Below are 11 crystals of space group I-4m2 that contain oxygen. For each one the table gives the mean nearest-neighbour distance and minimum optical phonon frequency, as calculated with SevenNet-0 in SevenNet.

| crystal | mean nearest-neighbour distance (Å) | min. optical phonon at Γ (cm⁻¹) |
|---|---|---|
| HfTiO4 | 1.998 | -142 |
| TaSbO4 | 2.046 | 40 |
| Zr2SiGeO8 | 1.779 | 123 |
| ZrHfSiGeO8 | 1.776 | 120 |
| ZrTi2NbO8 | 1.868 | 72 |
| ErAlP2O8 | 1.660 | -84 |
| CsKNClO8 | 1.693 | 12 |
| LaGdAs2O8 | 1.840 | 93 |
| Ti2SiGeO8 | 1.746 | 83 |
| Sc3Ti2N3O4 | 1.995 | -248 |
| Hf2SiGeO8 | 1.772 | 110 |

In this table, mean nearest-neighbour distance and minimum optical phonon frequency show no clear relation to each other. A mean minimum optical phonon frequency of 109 cm⁻¹ applies to the 4 crystals that contain germanium, against -37 cm⁻¹ for all other entries. In the series Ti2SiGeO8 83 cm⁻¹, Zr2SiGeO8 123 cm⁻¹, Hf2SiGeO8 110 cm⁻¹, only one element changes, moving down its group, but the minimum optical phonon frequency does not move in one direction all the way. For minimum optical phonon frequency, the extremes are Zr2SiGeO8 (123 cm⁻¹), with the highest value, and Sc3Ti2N3O4 (-248 cm⁻¹), with the lowest value. Any negative entry among the phonon frequencies below marks an imaginary frequency, which tells us this form of the structure is not stable.